**Computed formation energies of crystals of space group Pmmm**

The formation energies given here for 11 crystals of space group Pmmm were obtained by calculation, using PBE as implemented in ABINIT. Please keep in mind that the mean atomic mass follows from the formula alone and did not come out of the calculations.

| crystal | formation energy (eV/atom) | mean atomic mass (u) |
|---|---|---|
| ZrTiH2 | -0.37 | 35 |
| SiSn3O8 | -1.67 | 43 |
| BaSrZrTiO6 | -3.16 | 46 |
| BaSrHfTiO6 | -3.20 | 55 |
| Ir2RuWO8 | -1.11 | 66 |
| Zr3Ti3In2C2 | -0.57 | 67 |
| KLiPdBr4 | -1.11 | 67 |
| Ti4Al2BiSb | -0.18 | 72 |
| TaCoRhIr | -0.50 | 134 |
| In2Pt10CS | 0.02 | 159 |
| In2Pt10TeC | 0.03 | 166 |

The formation energy and the mean atomic mass tend to go together in this table: a higher formation energy usually comes with a higher mean atomic mass. Not every pair follows the trend. ZrTiH2, whose formation energy is higher than that of Ir2RuWO8 (-0.37 eV/atom versus -1.11 eV/atom), has a mean atomic mass of 35 u, which is lower than the 66 u found for Ir2RuWO8. Of all crystals in the table, In2Pt10TeC has the highest formation energy (0.03 eV/atom) and BaSrHfTiO6 the lowest (-3.20 eV/atom).

These results do not tell whether every crystal listed can actually be made. Some are known only from calculations.